This brief covers 18 crystals of space group I4/mmm. For each, it gives elastic constant C44, shear modulus and minimum optical phonon frequency. The values come from PBEsol calculations run in the unnamed code.

\begin{tabular}{lrrr}
\hline
crystal & C44 (GPa) & shear modulus (GPa) & min. optical phonon at Γ (cm⁻¹) \\
\hline
V8Pt & 59.8 & 70.66 & 130 \\
V7Fe & 36.2 & 55.44 & 159 \\
NbW8 & 136.3 & 147.12 & 125 \\
MoSn2 & 115.7 & 96.95 & 152 \\
Ti3VC4 & 185.7 & 203.59 & 271 \\
Al4Co2RhRu & 135.3 & 127.28 & 178 \\
TaNb2 & 36.4 & 47.30 & 152 \\
W4Mo3 & 127.8 & 141.24 & 83 \\
Al3Mo2 & 100.0 & 63.97 & 139 \\
Ta8W & 79.8 & 79.03 & 82 \\
Ti3MoC4 & 193.0 & 216.90 & 233 \\
V7Ni & 56.4 & 68.03 & 162 \\
W3Si4 & 223.1 & 189.40 & 128 \\
Ga3InN4 & 170.2 & 130.29 & -57 \\
TaNbGe & 38.8 & 45.71 & 92 \\
TiMo8 & 96.4 & 114.85 & 149 \\
ScPd7As2 & 68.3 & 48.66 & 74 \\
Pd8Mo & 110.8 & 78.98 & 119 \\
\hline
\end{tabular}

No crystal here exceeds Ti3VC4 in minimum optical phonon frequency, at 271 cm⁻¹. None falls below Ga3InN4, at -57 cm⁻¹. There is no clear pattern between the minimum optical phonon frequency and the shear modulus in this data. Mean minimum optical phonon frequency: 218 cm⁻¹ for the 3 crystals that contain titanium, 115 cm⁻¹ for all others.

A negative frequency in this table stands for an imaginary frequency. An imaginary frequency means the structure is not stable in this form.